# Gap between filled and empty levels, distance to the site's neighbours, substitution energy and change in volume per atom of sodium-doped crystals, calculated values

Below are 10 sodium-doped crystals with their gap between filled and empty levels, distance to the site's neighbours, substitution energy and change in volume per atom. The values were calculated with HSE06, using the unnamed code.

```
crystal    crystal structure                      defect  gap between filled and empty levels (eV)  mean distance to neighbours (Å)  substitution energy (eV)  change in volume (%)
MgSe                wurtzite  Na-doped, cell of 36 atoms                                     0.000                           2.8179                       2.7                   1.5
GeO2                P4_2/mnm  Na-doped, cell of 48 atoms                                     0.037                           2.0995                       9.1                   2.8
LiZrAlPd               F-43m  Na-doped, cell of 32 atoms                                     1.061                           2.8020                       1.7                   1.2
MgSiN2                Pna2_1  Na-doped, cell of 32 atoms                                     1.084                           2.2997                       3.9                   1.7
SrO2                    Cmcm  Na-doped, cell of 48 atoms                                     1.419                           2.6008                       4.2                  -0.1
Cu2ZnSnS4                I-4  Na-doped, cell of 32 atoms                                     1.519                           2.5834                      -0.9                   2.6
Ta2O5                   C2/c  Na-doped, cell of 28 atoms                                     2.269                           2.2513                      13.6                   4.6
TaNO                    C2/m  Na-doped, cell of 48 atoms                                     2.451                           2.5317                       7.2                   3.7
KNbO3                   Amm2  Na-doped, cell of 30 atoms                                     3.611                           2.8359                       0.2                  -0.8
LiO                 P6_3/mmc  Na-doped, cell of 72 atoms                                     4.637                           2.2479                       0.9                   1.7
```

There is a tendency for the change in volume per atom to be smaller in crystals whose distance to the site's neighbours is larger. Na-doped TaNO and Na-doped LiO go against this. The distance to the site's neighbours of Na-doped TaNO is larger (2.5317 Å against 2.2479 Å), but its change in volume per atom is larger (3.7 % against 1.7 %). The change in volume per atom ranges from -0.8 % for Na-doped KNbO3 to 4.6 % for Na-doped Ta2O5. All defects here are neutral. Their energies refer to atoms exchanged with the pure elements.